### A table of computed mean nearest-neighbour distance and shear modulus for crystals of space group Amm2

We calculated the mean nearest-neighbour distance and shear modulus of 6 crystals of space group Amm2 with HSE06. The runs were done in the unnamed code. The table below collects the results.

<table>
<tr><th>crystal</th><th>mean nearest-neighbour distance (Å)</th><th>shear modulus (GPa)</th></tr>
<tr><td>TaWMo2N4</td><td>2.16</td><td>203.9</td></tr>
<tr><td>W2Si3Ge</td><td>2.60</td><td>202.4</td></tr>
<tr><td>WMoSiGe3</td><td>2.63</td><td>176.3</td></tr>
<tr><td>W2SiGe3</td><td>2.64</td><td>180.1</td></tr>
<tr><td>Zr2TeSe</td><td>2.78</td><td>70.6</td></tr>
<tr><td>Ti3Ag5</td><td>2.84</td><td>33.8</td></tr>
</table>

We observe an inverse trend between the shear modulus and the mean nearest-neighbour distance. Exceptions may occur. An exception appears for W2SiGe3 and WMoSiGe3. Their shear moduli are 180.1 GPa and 176.3 GPa, so the shear modulus of W2SiGe3 is higher. Their mean nearest-neighbour distances are 2.64 Å and 2.63 Å, so the mean nearest-neighbour distance of W2SiGe3 is larger. The 3 crystals that contain germanium have a mean shear modulus of 186.3 GPa. The remaining crystals average 102.8 GPa.